Calculated values of surface energy and mean nearest-neighbour distance are given below for 17 films with (001) faces. All calculations were performed with PET-MAD-S 1.6 in UPET 0.3.1.

```
crystal       crystal structure    film  surface energy (J/m²)  mean nearest-neighbour distance (Å)
HfO2(001)                P2_1/c   7.9 Å                  1.592                               1.9937
InN(001)              rock salt  18.6 Å                  0.952                               2.3157
TiSi(001)                  Pnma   4.9 Å                  2.517                               2.4517
ZrHf2C3(001)               Immm  14.9 Å                  3.786                               2.2675
HfTiSi4(001)               C2/m  12.8 Å                  1.669                               2.4928
TiN(001)              rock salt   4.3 Å                  1.526                               2.0556
BiVO4(001)               I4_1/a  11.8 Å                  0.418                               1.8174
GeO2(001)                rutile   4.3 Å                  2.465                               1.7718
PdSbTe(001)               P2_13   6.6 Å                  0.395                               2.6628
Ru2SiGe(001)               P2_1   9.7 Å                  2.348                               2.3948
InAs(001)             rock salt  16.9 Å                  0.391                               2.7880
YGaO3(001)                 C2/m  18.1 Å                  1.686                               1.9290
HfSi2(001)                 Cmcm   3.7 Å                  1.666                               2.4719
NbWSi4(001)            I4_1/amd   4.0 Å                  1.953                               2.5076
TiTa2C3(001)               Immm  18.7 Å                  3.884                               2.1712
TiO2(001)              P4_2/mnm   7.4 Å                  1.926                               1.8659
HfPdSi(001)                Pnma  11.4 Å                  2.539                               2.5478
```

Across the table, the surface energy shows no clear dependence on the mean nearest-neighbour distance. InAs(001) shows the largest mean nearest-neighbour distance of the table and GeO2(001) the smallest.